### Point defects in crystals that contain sulfur: computed maximum gap near the Fermi level and maximum atomic spin moment

For 13 point defects in crystals that contain sulfur, the maximum gap near the Fermi level and maximum atomic spin moment given here come from PBE0 calculations run in VASP. All crystal structures are those relaxed with r2SCAN before the present runs.

```
crystal,crystal structure,defect,max. gap near the Fermi level (eV),max. spin moment of an atom (μB)
CrCuS2,R3m,"Cu vacancy, cell of 27 atoms",1.262,3.06
PtS,P4_2/mmc,"Fe-doped, cell of 32 atoms",2.257,2.06
ZnS,P6_3mc,"Zr-doped, cell of 32 atoms",2.548,1.18
NaLi3S2,Fd-3m,"S interstitial, cell of 25 atoms",2.202,0.41
TiSn3S8,R-3m,"P-doped, cell of 24 atoms",1.757,0.34
Y4MgZnS8,F-43m,12.5% P,0.730,0.34
Cd3Se2S,Cm,"Cd vacancy (site 4 of 6), cell of 35 atoms",1.311,0.30
Zn3SeS2,Cm,8.33% Sb,1.439,0.29
Cd8SeS7,Cmmm,"Cd vacancy (site 4 of 4), cell of 31 atoms",0.552,0.18
SnSeS,C2,"Al-doped, cell of 24 atoms",0.778,0.17
AlIn3S6,R3,"Hg-doped, cell of 30 atoms",1.363,0.12
ScAl2InS6,R3,"Hg-doped, cell of 40 atoms",2.465,0.10
MgS,rock salt,"Mg interstitial, cell of 55 atoms",3.372,0.07
```

The maximum atomic spin moments span 0.07 μB (the Mg interstitial in MgS) to 3.06 μB (the Cu vacancy in CrCuS2). Sorting by maximum gap near the Fermi level does not bring the maximum atomic spin moments into any clear order.